Calculated values of mean nearest-neighbour distance and band gap are reported here for 9 sheets that contain selenium. All calculations used r2SCAN+rVV10 as implemented in the unnamed plane-wave code.

\begin{tabular}{lrrr}
\hline
crystal & form & mean nearest-neighbour distance (Å) & band gap (eV) \\
\hline
BiSb5Te6Se3 & 2 layers & 2.9804 & 0.61 \\
GeSb2Te3Se & single layer & 2.9070 & 0.90 \\
HfSe2 & single layer & 2.6693 & 0.96 \\
Bi2As2Te2SeS3 & single layer & 2.6284 & 0.71 \\
Ga2Bi2Te2SeS3 & single layer & 2.6127 & 0.54 \\
Ti2TaSe6 & 2 layers & 2.5537 & 0.00 \\
ZrW2MoSe8 & single layer & 2.5491 & 0.00 \\
TaSn2SeS5 & single layer & 2.4878 & 0.00 \\
VCrP2Se8 & single layer & 2.2619 & 0.27 \\
\hline
\end{tabular}

The data show a tendency for band gap to increase with mean nearest-neighbour distance: entries with a larger mean nearest-neighbour distance mostly have a larger band gap. The tendency does not hold for BiSb5Te6Se3 compared with HfSe2. With mean nearest-neighbour distance values of 2.9804 Å and 2.6693 Å, their band gaps are 0.61 eV and 0.96 eV, so the band gap of BiSb5Te6Se3 is smaller.